# Distance to the site's neighbours, change in volume per atom and maximum gap near the Fermi level of tin-doped crystals that contain sulfur

Calculations with r2SCAN+D3(BJ) in the unnamed code were carried out for 9 tin-doped crystals that contain sulfur. The table lists the resulting distance to the site's neighbours, change in volume per atom and maximum gap near the Fermi level.

```
crystal	crystal structure	defect	mean distance to neighbours (Å)	change in volume (%)	max. gap near the Fermi level (eV)
MoS2	P6_3/mmc	Sn-doped, cell of 24 atoms	2.970	3.240	0.42
WS2	P6_3/mmc	Sn-doped, cell of 24 atoms	2.509	3.432	0.64
InS	Pnnm	Sn-doped, cell of 32 atoms	2.678	-1.028	0.76
Al8Se5S3	P3m1	Sn-doped, cell of 48 atoms	2.632	-0.006	1.14
BaLaAlS4	P2_1/m	Sn-doped, cell of 28 atoms	2.477	2.496	1.43
GeS2	P4_2/nmc	Sn-doped, cell of 24 atoms	2.395	2.270	1.49
GaS	P6_3/mmc	Sn-doped, cell of 32 atoms	2.530	1.075	1.52
BeAg2SiS4	I-4	Sn-doped, cell of 40 atoms	2.396	2.082	2.24
SiS2	P2_1/c	Sn-doped, cell of 36 atoms	2.398	2.245	3.07
```

As a rule, where the maximum gap near the Fermi level was larger, the distance to the site's neighbours was smaller. Sn-doped Al8Se5S3 and Sn-doped WS2 went against this trend. Sn-doped Al8Se5S3 had the larger maximum gap near the Fermi level of the two (1.14 eV against 0.64 eV), yet its distance to the site's neighbours was larger: 2.632 Å against 2.509 Å. The tendency likewise did not hold for Sn-doped GaS and Sn-doped BaLaAlS4. The maximum gap near the Fermi level of Sn-doped GaS was larger at 1.52 eV, compared with 1.43 eV for Sn-doped BaLaAlS4, while its distance to the site's neighbours was larger, at 2.530 Å compared with 2.477 Å. Of all entries, Sn-doped MoS2 had the largest distance to the site's neighbours (2.970 Å) and Sn-doped GeS2 the smallest (2.395 Å).